### Crystals that contain antimony: mean nearest-neighbour distance, maximum zone-centre phonon frequency without LO shift, minimum optical phonon frequency and formation energy

For 9 crystals that contain antimony, mean nearest-neighbour distance, maximum zone-centre phonon frequency without LO shift, minimum optical phonon frequency and formation energy were computed with MACE-MPA-0, using MACE, and are collected below.

```json
[
  {"crystal": "Ga7SbAs3N3", "structure": "R3m", "mean nearest-neighbour distance (Å)": 2.18, "max. phonon at Γ, no LO shift (cm⁻¹)": 472.21, "min. optical phonon at Γ (cm⁻¹)": 27.5, "formation energy (eV/atom)": -0.0753},
  {"crystal": "GaSbAsN", "structure": "Pmm2", "mean nearest-neighbour distance (Å)": 2.22, "max. phonon at Γ, no LO shift (cm⁻¹)": 385.67, "min. optical phonon at Γ (cm⁻¹)": -99.8, "formation energy (eV/atom)": 0.1930},
  {"crystal": "AlGaBSb3", "structure": "C222_1", "mean nearest-neighbour distance (Å)": 2.45, "max. phonon at Γ, no LO shift (cm⁻¹)": 400.56, "min. optical phonon at Γ (cm⁻¹)": 56.6, "formation energy (eV/atom)": 0.0934},
  {"crystal": "Cu3SbS4", "structure": "I-43m", "mean nearest-neighbour distance (Å)": 2.49, "max. phonon at Γ, no LO shift (cm⁻¹)": 373.22, "min. optical phonon at Γ (cm⁻¹)": -137.4, "formation energy (eV/atom)": 0.3355},
  {"crystal": "InSbS4", "structure": "Cmmm", "mean nearest-neighbour distance (Å)": 2.53, "max. phonon at Γ, no LO shift (cm⁻¹)": 310.63, "min. optical phonon at Γ (cm⁻¹)": -88.2, "formation energy (eV/atom)": -0.0811},
  {"crystal": "Gd4BiSbC4", "structure": "P4/mmm", "mean nearest-neighbour distance (Å)": 2.58, "max. phonon at Γ, no LO shift (cm⁻¹)": 511.19, "min. optical phonon at Γ (cm⁻¹)": -329.4, "formation energy (eV/atom)": 0.2447},
  {"crystal": "Co2Au4Pd3Sb3", "structure": "P3m1", "mean nearest-neighbour distance (Å)": 2.60, "max. phonon at Γ, no LO shift (cm⁻¹)": 246.41, "min. optical phonon at Γ (cm⁻¹)": 10.2, "formation energy (eV/atom)": 0.1128},
  {"crystal": "GeSnBi2Sb2S8", "structure": "P2", "mean nearest-neighbour distance (Å)": 2.61, "max. phonon at Γ, no LO shift (cm⁻¹)": 285.01, "min. optical phonon at Γ (cm⁻¹)": -163.9, "formation energy (eV/atom)": -0.2210},
  {"crystal": "InGeSbSe4", "structure": "I-4m2", "mean nearest-neighbour distance (Å)": 2.80, "max. phonon at Γ, no LO shift (cm⁻¹)": 138.39, "min. optical phonon at Γ (cm⁻¹)": -84.8, "formation energy (eV/atom)": -0.2450}
]
```

InGeSbSe4 has the largest mean nearest-neighbour distance of the set, 2.80 Å, while the smallest mean nearest-neighbour distance is that of Ga7SbAs3N3, 2.18 Å. There is a general tendency for a higher maximum zone-centre phonon frequency without LO shift to come with a smaller mean nearest-neighbour distance. An exception is Gd4BiSbC4 against GaSbAsN. Its maximum zone-centre phonon frequency without LO shift is higher (511.19 cm⁻¹ against 385.67 cm⁻¹), yet its mean nearest-neighbour distance is larger (2.58 Å against 2.22 Å). In this table, a minus sign on a phonon frequency means that the frequency is imaginary, and with such a mode the structure cannot be stable in its present form.